Calculated mean nearest-neighbour distance and Poisson's ratio of crystals with the Heusler structure that contain cobalt

PBEsol calculations in VASP 6.6.1 give the mean nearest-neighbour distance and Poisson's ratio of the 9 crystals with the Heusler structure that contain cobalt listed here.

```
crystal  mean nearest-neighbour distance (Å)  Poisson's ratio
HfBe2Co                                2.451           0.3944
BeAlCo2                                2.348           0.2520
Al2CoRu                                2.517           0.2559
Al2CoCu                                2.501           0.3086
Al2CoAg                                2.598           0.3568
LiGa2Co                                2.507           0.2841
ZrGaCo2                                2.589           0.3160
CrGaCo2                                2.443           0.3363
Fe2CoRh                                2.503           0.3389
```

Of all entries, HfBe2Co has the highest Poisson's ratio (0.3944) and BeAlCo2 the lowest (0.2520). In this table, mean nearest-neighbour distance and Poisson's ratio show no clear relation.